# Calculated maximum zone-centre phonon frequency without LO shift, maximum atomic spin moment and minimum optical phonon frequency of crystals that contain selenium

The following table summarises calculated maximum zone-centre phonon frequency without LO shift, maximum atomic spin moment and minimum optical phonon frequency for 7 crystals that contain selenium, obtained with PBEsol in VASP. The mean atomic mass listed in the table is obtained from the formula, not from the calculations.

```
crystal      structure  mean atomic mass (u)  max. phonon at Γ, no LO shift (cm⁻¹)  max. spin moment of an atom (μB)  min. optical phonon at Γ (cm⁻¹)
MnHgTeSe          P3m1                 115.5                                190.43                              4.28                            29.79
Mn2TeSe          P-4m2                  79.1                                212.34                              4.25                            45.30
MnCdSe2            R3m                  81.3                                215.43                              4.29                            38.39
Fe2TeSe          P-6m2                  79.6                                215.69                              1.70                           122.49
CrFeSe2          P-3m1                  66.4                                217.29                              2.88                           105.61
MnCoSe    half-Heusler                  64.3                                259.41                              3.37                           191.38
RbCeSeO           Pmm2                  80.1                                329.87                              0.85                            51.04
```

Among all entries, the largest maximum atomic spin moment is found for MnCdSe2 and the smallest maximum atomic spin moment for RbCeSeO, with values of 4.29 μB and 0.85 μB respectively. The maximum zone-centre phonon frequency without LO shift and the maximum atomic spin moment broadly move in opposite directions. Where the maximum zone-centre phonon frequency without LO shift is higher, the maximum atomic spin moment is usually smaller. A counterexample is provided by MnCoSe, whose maximum zone-centre phonon frequency without LO shift of 259.41 cm⁻¹ is higher than the 215.69 cm⁻¹ of Fe2TeSe, while its maximum atomic spin moment of 3.37 μB is larger than that of Fe2TeSe, which is 1.70 μB. For the 4 crystals that contain manganese, the maximum atomic spin moment averages 4.05 μB. The remaining entries average 1.81 μB.